We calculated the band gap, electron affinity and ionisation energy of 8 films that contain tellurium with optB88-vdW, using SIESTA, and collected the results in the table. The crystal structures were relaxed beforehand with another method, PBEsol.

| crystal | crystal structure | film | band gap (eV) | electron affinity (eV) | ionisation energy (eV) |
|---|---|---|---|---|---|
| TlBiTeSe(11-20) | R3m | 8.7 Å | 0.911 | 3.8 | 4.7 |
| GeTe(11-20) | R3m | 6.2 Å | 0.534 | 4.3 | 4.8 |
| Sn2TeS(11-20) | R-3m | 4.3 Å | 1.133 | 3.7 | 4.8 |
| Bi3SbTe5Se(010) | Cm | 8.6 Å | 0.615 | 4.3 | 4.9 |
| LiBiTeSe(100) | Pmn2_1 | 4.5 Å | 1.244 | 3.7 | 5.0 |
| MgZnHg3Te5(100) | Imm2 | 9.1 Å | 1.262 | 4.0 | 5.3 |
| Zn4CdTe2Se3(11-20) | R3m | 8.3 Å | 1.868 | 3.7 | 5.5 |
| MgCdTe2(110) | I-42d | 4.6 Å | 2.611 | 3.2 | 5.8 |

Crystals with a larger band gap mostly have a higher ionisation energy as well. One pair that goes against it is TlBiTeSe(11-20) (band gap 0.911 eV, ionisation energy 4.7 eV) and GeTe(11-20) (band gap 0.534 eV, ionisation energy 4.8 eV). TlBiTeSe(11-20) has the larger band gap, yet its ionisation energy is lower. The largest band gap in the table belongs to MgCdTe2(110) (2.611 eV), the smallest to GeTe(11-20) (0.534 eV).